### Volume per atom, band gap and density of crystals that contain chlorine

For 9 crystals that contain chlorine, we calculate the volume per atom, band gap and density with r2SCAN+D3(BJ)-ATM, running the calculations in the unnamed code, and collect the results in the table below. The formula alone fixes the mean atomic mass, so this column is not a computed result.

```
crystal                 volume per atom (Å³)  band gap (eV)  density (g/cm³)  mean atomic mass (u)
Ti4BrN4Cl3 (Fmm2)                       17.2            0.9            3.485                    36
SbI3Cl5F3 (P1)                          30.3            1.9            3.361                    61
Ti3Br4Cl2F6 (C2/m)                      23.9            1.0            3.008                    43
SrCl2 (Pnnm)                            32.0            6.1            2.741                    53
AlCl3 (C2/m)                            22.4            5.9            2.475                    33
MgCl2 (R-3m)                            22.3            6.5            2.366                    32
CaCl2 (Pnnm)                            27.5            6.1            2.233                    37
SnH20Se2C8Cl4 (P2_1/c)                  11.8            3.1            2.152                    15
SnH9C3Cl (P2_1/m)                       11.7            5.2            2.022                    14
```

Where the volume per atom is larger, the mean atomic mass tends to be higher too. With a volume per atom of 32.0 Å³, SrCl2 outranks SbI3Cl5F3 at 30.3 Å³. Its mean atomic mass, however, comes out lower: 53 u for SrCl2 against 61 u for SbI3Cl5F3. The largest volume per atom belongs to SrCl2 (32.0 Å³) and the smallest to SnH9C3Cl (11.7 Å³).